The lattice parameter b and band gap shown here were obtained from WC calculations in SIESTA 5.4.2 for 6 crystals of space group Pc.

```
crystal        b (Å)  band gap (eV)
Zn2SiGeN4     6.3614            2.6
Zn2SiSnN4     6.5568            1.4
ZrHfSe4       6.3019            0.6
Ba2Se3S       4.8146            0.5
AlGa2InAs2N2  7.3543            0.0
HfVO4         4.8571            0.0
```

Although the lattice parameter b of Zn2SiGeN4 (6.3614 Å) was very close to that of ZrHfSe4 (6.3019 Å), the band gap was clearly different: 2.6 eV for Zn2SiGeN4 and 0.6 eV for ZrHfSe4. Across the table, the band gap did not follow the lattice parameter b in any clear way. The 3 crystals that contain nitrogen had a mean band gap of 1.3 eV, while the mean for the remaining crystals was 0.4 eV. Calculations with WC usually give band gaps below the measured values.